We calculate the volume per atom and density of 11 crystals of space group Cmm2 with MACE-MPA-0 in MACE, and the table below gives the results. Unlike the other columns, the mean atomic mass follows directly from the formula. Calculations of this kind do not show whether all of these crystals can be made, and some exist only on paper.

| crystal | mean atomic mass (u) | volume per atom (Å³) | density (g/cm³) |
|---|---|---|---|
| Si5Ge3 | 44.8 | 21.36 | 3.48 |
| Mg3Sb2As2P2 | 58.7 | 26.99 | 3.61 |
| Li3TaTe2Se2 | 76.9 | 33.80 | 3.78 |
| V2WO8 | 37.6 | 13.37 | 4.67 |
| BaZrAg2Te4 | 119.3 | 35.96 | 5.51 |
| HfTiV2O8 | 38.0 | 11.05 | 5.71 |
| ZrCoNi5Si6 | 47.1 | 12.18 | 6.42 |
| Ba3HfTi2O9 | 55.3 | 13.93 | 6.60 |
| ZrTi2Pb3O9 | 63.5 | 14.81 | 7.12 |
| MnFe7B4 | 40.8 | 8.95 | 7.56 |
| ZrHf2Pb3O9 | 80.9 | 14.78 | 9.09 |

- MnFe7B4 gives the smallest volume per atom we find in this table, 8.95 Å³, while BaZrAg2Te4 gives the largest volume per atom, 35.96 Å³.
- The mean atomic mass tends to rise with the volume per atom: where the volume per atom is larger, the mean atomic mass is mostly higher too.
- Mg3Sb2As2P2 and ZrHf2Pb3O9 go against this tendency. The volume per atom of Mg3Sb2As2P2 is larger (26.99 Å³ against 14.78 Å³), yet its mean atomic mass is lower (58.7 u against 80.9 u).
- The comparison of Si5Ge3 with Ba3HfTi2O9 gives a further exception. Although Si5Ge3 has the larger volume per atom, with 21.36 Å³ against 13.93 Å³, its mean atomic mass (44.8 u) is lower than the value for Ba3HfTi2O9 (55.3 u).
- For the remaining crystals the mean volume per atom is 23.21 Å³, while for the 5 that contain oxygen it is 13.59 Å³.